Volume per atom and formation energy of crystals that contain nitrogen

The table lists the volume per atom and formation energy of 10 crystals that contain nitrogen, calculated with r2SCAN in the unnamed code.

\begin{tabular}{lrr}
\hline
crystal & volume per atom (Å³) & formation energy (eV/atom) \\
\hline
Sc3Al2N5 (I4/mmm) & 10.3 & -1.739 \\
V6WN7 (R-3) & 8.9 & -1.005 \\
Ta3C2N (R32) & 11.2 & -0.662 \\
Sc2InN3 (Immm) & 11.8 & -1.404 \\
ZnGeN2 (Pna2\_1) & 11.3 & -0.335 \\
NbMo2CN2 (P-6m2) & 10.4 & -0.710 \\
ZnN (zinc blende) & 11.6 & 0.527 \\
TaNb3PN3 (Pm) & 12.1 & -1.050 \\
ScAlInN3 (P3m1) & 10.8 & -1.072 \\
ZrTaSiN (R3m) & 14.7 & -0.823 \\
\hline
\end{tabular}

There is no clear link between formation energy and volume per atom here.